We now look at 13 crystals of three elements. Their maximum zone-centre phonon frequency without LO shift and minimum optical phonon frequency, as given below, come from MACE-MPA-0 calculations carried out in MACE.

```json
[
  {"crystal": "Mg2SiPb", "structure": "P6_3/mmc", "max. phonon at Γ, no LO shift (cm⁻¹)": 223, "min. optical phonon at Γ (cm⁻¹)": -94.4},
  {"crystal": "TiNb3Ru8", "structure": "P-4m2", "max. phonon at Γ, no LO shift (cm⁻¹)": 288, "min. optical phonon at Γ (cm⁻¹)": -72.7},
  {"crystal": "InAu2Sb", "structure": "P2_1/m", "max. phonon at Γ, no LO shift (cm⁻¹)": 132, "min. optical phonon at Γ (cm⁻¹)": 22.8},
  {"crystal": "LaAsO3", "structure": "P2_1/m", "max. phonon at Γ, no LO shift (cm⁻¹)": 698, "min. optical phonon at Γ (cm⁻¹)": 27.6},
  {"crystal": "Ca3GeS", "structure": "Pnma", "max. phonon at Γ, no LO shift (cm⁻¹)": 248, "min. optical phonon at Γ (cm⁻¹)": 52.0},
  {"crystal": "W3Mo5N8", "structure": "P-6m2", "max. phonon at Γ, no LO shift (cm⁻¹)": 617, "min. optical phonon at Γ (cm⁻¹)": 56.8},
  {"crystal": "MgGeSe3", "structure": "R-3", "max. phonon at Γ, no LO shift (cm⁻¹)": 230, "min. optical phonon at Γ (cm⁻¹)": 58.4},
  {"crystal": "In3Ni2Cu", "structure": "Cmmm", "max. phonon at Γ, no LO shift (cm⁻¹)": 216, "min. optical phonon at Γ (cm⁻¹)": 60.9},
  {"crystal": "Ca4SnAs", "structure": "I4mm", "max. phonon at Γ, no LO shift (cm⁻¹)": 212, "min. optical phonon at Γ (cm⁻¹)": 66.1},
  {"crystal": "Cu6AgPt", "structure": "P-6m2", "max. phonon at Γ, no LO shift (cm⁻¹)": 216, "min. optical phonon at Γ (cm⁻¹)": 68.8},
  {"crystal": "GaAgO2", "structure": "R-3m", "max. phonon at Γ, no LO shift (cm⁻¹)": 603, "min. optical phonon at Γ (cm⁻¹)": 86.0},
  {"crystal": "Fe2CoPt", "structure": "Amm2", "max. phonon at Γ, no LO shift (cm⁻¹)": 240, "min. optical phonon at Γ (cm⁻¹)": 88.8},
  {"crystal": "CrMo7N8", "structure": "Pmm2", "max. phonon at Γ, no LO shift (cm⁻¹)": 659, "min. optical phonon at Γ (cm⁻¹)": 103.4}
]
```

The highest minimum optical phonon frequency in the table belongs to CrMo7N8 (103.4 cm⁻¹). The lowest minimum optical phonon frequency belongs to Mg2SiPb (-94.4 cm⁻¹). The minimum optical phonon frequency does not follow the maximum zone-centre phonon frequency without LO shift in any clear way across this table.

When reading the phonon table, keep in mind that a negative frequency is the usual way of writing an imaginary one. An imaginary frequency indicates that the structure, in this form, is not stable.